# A table of electron affinity and minimum direct gap for films that contain germanium

Each row of the table is one of 8 films that contain germanium, and the columns give the electron affinity and minimum direct gap. These numbers were not measured but calculated, with PBE0@PBE in GPAW. These calculations did not relax the structures themselves. The structures had already been relaxed with PBE.

| crystal | crystal structure | film | electron affinity (eV) | minimum direct gap (eV) |
|---|---|---|---|---|
| GeSnO4(010) | P2_1/c | 4.7 Å | 5.71 | 4.26 |
| GeO2(001) | – | 11 Å, O at the surface | 5.30 | 4.64 |
| Ge2SnTe2S(010) | Cm | 6.3 Å | 3.72 | 1.84 |
| SiGeN2O(100) | P2_1 | 14.5 Å | 3.02 | 5.24 |
| ZrGeO4(001) | I4_1/a | 5.3 Å | 3.02 | 6.24 |
| Si5Ge(11-20) | P3m1 | 7.8 Å, H-capped | 2.92 | 2.51 |
| Sr3Ge2PbCl12(11-20) | – | 8 Å, Ge at the surface | 2.41 | 5.36 |
| Si3Ge(11-20) | P3m1 | 3.9 Å, H-capped | 2.04 | 4.59 |

The crystal with the largest electron affinity is GeSnO4(010) (5.71 eV), and the one with the smallest electron affinity is Si3Ge(11-20) (2.04 eV). Sorting the crystals by electron affinity does not bring any order into the minimum direct gap. In this table, the two properties are not clearly related. On average, the electron affinity is 4.26 eV for the 4 crystals that contain oxygen and 2.77 eV for all the others.